### Young's modulus and bulk modulus, crystals that contain copper

The table below holds Young's modulus and bulk modulus for 17 crystals that contain copper. All values were calculated with PET-OMAD-S using UPET.

```
crystal,structure,Young's modulus (GPa),bulk modulus (GPa)
GaCuSiSe4,I-4,66.9,43.88
Li2CuS2,I-4,48.4,48.41
GaIn4CuS8,F-43m,23.6,73.91
Al2Cu2Se3S,C2,74.4,73.95
LuCuS2,P3m1,54.5,78.19
CuAu2Sn3,Cmc2_1,66.9,83.46
Cu5PdAs2P2,Fmm2,54.5,96.02
CaCu2Si2,I4/mmm,150.2,96.15
Al2Cu,Cmcm,89.9,97.48
Cu3AuGe4,P2/m,63.7,105.68
ScAlCu2,Heusler,118.8,107.12
AlCu,Pmmn,136.0,112.68
YIn2Cu3O6,C2/m,86.7,127.93
AlCu6Ge,Pmm2,134.2,132.09
In2Cu3RhO6,C2/m,102.2,142.22
Nb2CuRu,P4/mmm,123.1,183.26
Ta2CuRu,I4/mmm,157.8,215.93
```

- Of all entries, Ta2CuRu has the highest Young's modulus and GaIn4CuS8 the lowest (157.8 GPa and 23.6 GPa).
- Crystals with a higher bulk modulus mostly have a higher Young's modulus as well.
- Exception: YIn2Cu3O6 has the higher bulk modulus (127.93 GPa vs 96.15 GPa for CaCu2Si2), but its Young's modulus is lower (86.7 GPa vs 150.2 GPa).
- Another exception: the bulk modulus of LuCuS2 is higher than that of GaCuSiSe4 (78.19 GPa vs. 43.88 GPa), yet the Young's modulus of LuCuS2 is lower (54.5 GPa vs. 66.9 GPa).
- Crystals that contain sulfur: 4, mean Young's modulus 50.2 GPa. All others: mean 103.9 GPa.
- Pair Cu5PdAs2P2/CaCu2Si2. Bulk modulus: 96.02 GPa/96.15 GPa, nearly equal. Young's modulus: 54.5 GPa/150.2 GPa, clearly apart.

Caveat: some of these crystals exist only on paper, and calculations of this kind do not show which of them can be made.